Each row holds one of 11 crystals of four elements, together with its effective hole mass and band gap. The values come from r2SCAN calculations run in VASP 6.6.1.

```
crystal,structure,hole mass (mₑ),band gap (eV)
Zr2NiPtGe2,P-4m2,0.46,0.49
Ga2CdSiAs4,I-42m,0.13,0.78
AlIn4As3P2,Cm,0.15,0.80
MgSc2PbO6,Imm2,1.21,0.94
Cd2AgCCl,P4/mmm,0.45,1.03
AlGaBP3,P3m1,0.29,1.28
Al2Ga2As3P,Cm,0.22,1.51
Si2GePbO8,C2/m,1.40,1.96
LaNbSn2O6,R-3,0.69,2.40
Mg3ZnC4N8,C2,2.05,4.27
HfSi2GeO8,P222_1,1.94,4.36
```

At the top end of the band gap range stands HfSi2GeO8 with 4.36 eV. The bottom end is Zr2NiPtGe2 with 0.49 eV. A larger effective hole mass usually goes with a larger band gap in this table, with some exceptions. Not every pair follows this. Zr2NiPtGe2 has a larger effective hole mass than Al2Ga2As3P, 0.46 mₑ against 0.22 mₑ, yet its band gap is smaller: 0.49 eV against 1.51 eV.

Not all of the crystals here are known to be makeable, and calculations like these cannot show it. Some exist only on paper.